### Films that contain bismuth: ionisation energy, mean nearest-neighbour distance, surface energy and minimum direct gap

We calculated the ionisation energy, mean nearest-neighbour distance, surface energy and minimum direct gap of 6 films that contain bismuth with r2SCAN+D3(BJ), using the unnamed plane-wave code. The table shows the results.

\begin{tabular}{lrrrrrr}
\hline
crystal & crystal structure & film & ionisation energy (eV) & mean nearest-neighbour distance (Å) & surface energy (J/m²) & minimum direct gap (eV) \\
\hline
BaBiClO2(100) & Cmcm & 8.7 Å & 4.8 & 2.42 & 1.093 & 2.1 \\
BaAgBi(11-20) & P6\_3/mmc & 9.8 Å & 3.6 & 3.01 & 0.798 & 0.6 \\
SrAgBiSe3(010) & P2\_1/m & 8.4 Å & 5.4 & 2.72 & 0.654 & 1.7 \\
InBiO3(11-20) & R3c & 8.8 Å & 6.1 & 2.11 & 1.257 & 2.6 \\
Li9Bi2Sb(001) & Immm & 7.0 Å & 4.2 & 2.72 & 0.765 & 0.8 \\
AlInBiAs(11-20) & R3m & 20.1 Å & 4.7 & 2.56 & 0.615 & 0.5 \\
\hline
\end{tabular}

As a tendency, the minimum direct gap increases with the surface energy, so crystals with a higher surface energy mostly show a larger minimum direct gap. BaAgBi(11-20) goes against this tendency: its surface energy is higher than that of SrAgBiSe3(010) (0.798 J/m² against 0.654 J/m²), yet its minimum direct gap is smaller (0.6 eV against 1.7 eV). The surface energy ranges from 0.615 J/m² for AlInBiAs(11-20) to 1.257 J/m² for InBiO3(11-20).